## Calculated volume per atom, formation energy and density of states near the Fermi level for crystals that contain nitrogen

The table covers 9 crystals that contain nitrogen. For each one it lists the volume per atom, formation energy and density of states near the Fermi level, as calculated in VASP 6.6.1 with r2SCAN+D4.

| crystal | structure | volume per atom (Å³) | formation energy (eV/atom) | DOS within 0.2 eV of the Fermi level (states/eV per atom) |
|---|---|---|---|---|
| CsNO | Amm2 | 20.691 | -0.304 | 1.38 |
| CsSN | Amm2 | 25.605 | -0.064 | 0.90 |
| CsSeN | Amm2 | 27.823 | 0.163 | 0.86 |
| Al4SbN3 | Cm | 14.659 | -0.837 | 0.23 |
| AlGa4Sb3N2 | R3m | 20.851 | 0.047 | 0.14 |
| InN | WC type | 13.021 | 0.383 | 0.08 |
| Al4As3N | Amm2 | 18.959 | -0.585 | 0.08 |
| AlGa4As3N2 | R3m | 17.514 | -0.322 | 0.06 |
| Al4AsN3 | Cm | 12.877 | -1.057 | 0.02 |

If we sort the table by density of states near the Fermi level, CsNO comes out on top with 1.38 states/eV per atom and Al4AsN3 at the bottom with 0.02 states/eV per atom. On the whole, volume per atom and density of states near the Fermi level move in the same direction here. Crystals with a larger volume per atom mostly show a higher density of states near the Fermi level. CsSeN and CsNO run against this: CsSeN has the larger volume per atom (27.823 Å³ against 20.691 Å³), yet its density of states near the Fermi level is lower (0.86 states/eV per atom against 1.38 states/eV per atom). With 20.691 Å³ and 20.851 Å³, CsNO and AlGa4Sb3N2 are almost equal in volume per atom, yet the density of states near the Fermi level is 1.38 states/eV per atom for CsNO and 0.14 states/eV per atom for AlGa4Sb3N2. Averaged over the 3 crystals that contain caesium, the density of states near the Fermi level is 1.05 states/eV per atom, compared with 0.10 states/eV per atom for the remaining ones.